Using GPAW and LDA, we calculated the mean nearest-neighbour distance, in-plane Young's modulus and band gap of 19 single layers, and the table that follows lists them for each crystal.

\begin{tabular}{lrrr}
\hline
crystal & mean nearest-neighbour distance (Å) & in-plane Young's modulus (N/m) & band gap (eV) \\
\hline
NbSeS & 2.48 & 92.3 & 0.00 \\
PbI2 & 3.18 & 14.3 & 2.37 \\
ZnBr2 & 2.56 & 40.3 & 3.39 \\
PbBr2 & 2.99 & 14.2 & 2.56 \\
Si5C3 & 1.85 & 127.3 & 1.38 \\
C & 1.41 & 218.1 & 0.00 \\
PbCl2 & 2.85 & 15.4 & 2.78 \\
NbTeSe & 2.63 & 73.1 & 0.00 \\
Si & 2.23 & 71.6 & 0.00 \\
TiS2 & 2.38 & 86.3 & 0.00 \\
NiO & 1.85 & 114.0 & 0.00 \\
ZnI2 & 2.78 & 36.6 & 1.87 \\
In2GeTe3S & 2.76 & 86.1 & 0.00 \\
PtS2 & 2.36 & 83.4 & 1.75 \\
GaInSe2 & 2.53 & 62.6 & 1.68 \\
Ge4Te3SeS4 & 2.50 & 24.9 & 0.00 \\
PbSb2Te2Se2 & 2.91 & 75.7 & 0.20 \\
ReSeS & 2.41 & 143.5 & 0.00 \\
InS & 2.49 & 29.0 & 1.95 \\
\hline
\end{tabular}

The in-plane Young's modulus is highest for C, at 218.1 N/m, and lowest for PbBr2, at 14.2 N/m. On the whole, the mean nearest-neighbour distance falls as the in-plane Young's modulus rises: where the in-plane Young's modulus is higher, the mean nearest-neighbour distance is usually smaller.

You can see an exception in PbSb2Te2Se2 and Ge4Te3SeS4: PbSb2Te2Se2 has the higher in-plane Young's modulus of the two, 75.7 N/m compared with 24.9 N/m, and still its mean nearest-neighbour distance (2.91 Å) is larger than that of Ge4Te3SeS4 (2.50 Å). You will find one more exception when you look at In2GeTe3S and InS: the in-plane Young's modulus of In2GeTe3S is higher, 86.1 N/m against 29.0 N/m, while its mean nearest-neighbour distance is still larger, 2.76 Å compared with 2.49 Å.